## Table of band gap and effective electron mass for crystals of space group R3m that contain tellurium

We calculate the band gap and effective electron mass of 6 crystals of space group R3m that contain tellurium with rSCAN, using VASP, and collect the results in the table below. Before these calculations, another method, PBEsol, relaxed the structures. The formula alone fixes the mean atomic mass, so this column does not come from the calculations.

| crystal | band gap (eV) | electron mass (mₑ) | mean atomic mass (u) |
|---|---|---|---|
| Sr4GeTe4Se | 1.3 | 0.288 | 101.2 |
| Zn3Cd2Te5 | 1.3 | 0.107 | 105.9 |
| GePbTeS | 0.7 | 0.158 | 109.9 |
| Pt4Te3SeS4 | 0.7 | 0.374 | 114.2 |
| Ba4GeTe4Se | 1.0 | 0.363 | 121.1 |
| Pb5Te2SeS2 | 0.9 | 0.661 | 143.4 |

The effective electron mass ranges from 0.107 mₑ for Zn3Cd2Te5 up to 0.661 mₑ for Pb5Te2SeS2. Sort the table by mean atomic mass, and the effective electron mass mostly increases along with it. The tendency breaks for Zn3Cd2Te5 and Sr4GeTe4Se. With 105.9 u against 101.2 u, the mean atomic mass of Zn3Cd2Te5 is higher, yet its effective electron mass (0.107 mₑ) is smaller than that of Sr4GeTe4Se (0.288 mₑ).

The results do not show whether all of these crystals can be made. Some are known only from calculations.